## Calculated formation energy and volume per atom for crystals of the CsCl type

Using MACE with MACE-MPA-0, we calculated the formation energy and volume per atom of 13 crystals of the CsCl type. The table summarises these values. Unlike the other columns, the mean atomic mass needs no calculation of the crystal. The formula fixes it.

```
crystal  formation energy (eV/atom)  volume per atom (Å³)  mean atomic mass (u)
VMn                          -0.319                  11.9                  52.9
LiHg                         -0.373                  18.5                 103.8
FeSi                         -0.520                  10.2                  42.0
HfSi                         -0.310                  18.2                 103.3
AlCo                         -0.607                  11.6                  43.0
FeRu                          0.152                  13.0                  78.5
InAg                          0.018                  21.3                 111.3
ZrCu                         -0.109                  17.5                  77.4
TaV                           0.019                  15.7                 115.9
TiW                           0.087                  15.9                 115.9
CoW                           0.312                  13.2                 121.4
CrSi                         -0.078                  11.9                  40.0
VCo                          -0.047                  12.0                  54.9
```

Crystals with a larger volume per atom mostly have a higher mean atomic mass as well, although this is a tendency rather than a strict rule. Compare LiHg with CoW. Although the volume per atom of LiHg (18.5 Å³) is larger than that of CoW (13.2 Å³), the mean atomic mass of LiHg (103.8 u) is lower than that of CoW (121.4 u). We see the same kind of departure when comparing HfSi with TaV. Here HfSi has the larger volume per atom, 18.2 Å³ as opposed to 15.7 Å³, and yet its mean atomic mass (103.3 u) is lower than that of TaV (115.9 u). For the 3 crystals that contain cobalt, the mean volume per atom comes to 12.3 Å³. The remaining crystals average 15.4 Å³. Although FeRu and CoW share nearly the same volume per atom, 13.0 Å³ and 13.2 Å³, they differ clearly in mean atomic mass, which is 78.5 u for FeRu and 121.4 u for CoW.